Calculated formation energies of crystals that contain indium

Table 1 lists the formation energies of 11 crystals that contain indium, calculated at the PBE level with SIESTA 5.4.2. Mean atomic masses were taken from the formulas and are not results of the calculations.

| crystal | structure | mean atomic mass (u) | formation energy (eV/atom) |
|---|---|---|---|
| Zn2AlGa2InO8 | C2/m | 38.6 | -1.9065 |
| Sc4Al2InN7 | Cm | 31.9 | -1.5494 |
| Sc3Al2InN6 | P3m1 | 32.3 | -1.4033 |
| Ga2In3As2P3 | Cm | 72.7 | -0.2831 |
| GaIn4As5 | Imm2 | 90.4 | -0.2771 |
| GaIn6As7 | R3m | 91.6 | -0.2634 |
| Ga2In2AsN3 | Fmm2 | 60.8 | -0.1047 |
| InNi6As | P4/mmm | 67.7 | -0.0858 |
| KInPd | half-Heusler | 86.8 | -0.0289 |
| TiIn | WC type | 81.3 | -0.0145 |
| InBSb2 | P-4m2 | 92.3 | 0.3652 |

With few exceptions, the formation energy is higher where the mean atomic mass is higher. One departure from this trend involves GaIn4As5 and InNi6As: although the mean atomic mass of GaIn4As5 is higher (90.4 u versus 67.7 u), its formation energy, -0.2771 eV/atom, is lower than that of InNi6As, -0.0858 eV/atom. Nor does the tendency hold for GaIn6As7 and TiIn. Here the mean atomic mass of GaIn6As7, 91.6 u, is higher than the 81.3 u of TiIn, but the corresponding formation energy values are -0.2634 eV/atom and -0.0145 eV/atom, so the formation energy of GaIn6As7 is lower. The formation energy ranges from -1.9065 eV/atom for Zn2AlGa2InO8 to 0.3652 eV/atom for InBSb2. Separating the 3 crystals that contain aluminium from the rest gives mean formation energies of -1.6197 eV/atom and -0.0865 eV/atom, respectively.